For 13 crystals that contain gallium the table gives mean nearest-neighbour distance and density of states near the Fermi level, each value calculated at the PBEsol level with VASP.

\begin{tabular}{lrr}
\hline
crystal & mean nearest-neighbour distance (Å) & DOS within 0.2 eV of the Fermi level (states/eV per atom) \\
\hline
GaH2F (P4/mmm) & 1.7699 & 0.061 \\
Ga2PbH2 (P-3m1) & 1.8693 & 0.135 \\
ZnGaAuO4 (R3m) & 1.9986 & 0.263 \\
Ga4As3N (P-43m) & 2.1989 & 0.130 \\
Y2GaRe4GeC2 (Amm2) & 2.2121 & 0.419 \\
AlGaAsP3 (P3m1) & 2.3693 & 0.205 \\
Ga2InSbP2 (P3m1) & 2.4667 & 0.157 \\
TiGaNi (P-62m) & 2.4736 & 0.616 \\
Y2GaBSb4 (Pm) & 2.5435 & 0.314 \\
Ga4FeIr3 (Im-3m) & 2.5852 & 0.228 \\
ScTaGa2 (Pmmm) & 2.8098 & 0.617 \\
GaSb (CsCl type) & 3.0660 & 0.528 \\
Ca3Ga (Fm-3m) & 3.3579 & 0.716 \\
\hline
\end{tabular}

Ca3Ga comes out with the largest mean nearest-neighbour distance in the table, 3.3579 Å, while GaH2F has the smallest, 1.7699 Å. There is a tendency here: where the mean nearest-neighbour distance is larger, the density of states near the Fermi level is usually higher too. The tendency does not hold for every pair. Ga2InSbP2 has the larger mean nearest-neighbour distance (2.4667 Å against 1.9986 Å for ZnGaAuO4), yet its density of states near the Fermi level of 0.157 states/eV per atom is lower than that of ZnGaAuO4, at 0.263 states/eV per atom. With mean nearest-neighbour distances of 2.4667 Å and 2.4736 Å, Ga2InSbP2 and TiGaNi are practically level, while their densities of states near the Fermi level, 0.157 states/eV per atom and 0.616 states/eV per atom, differ clearly.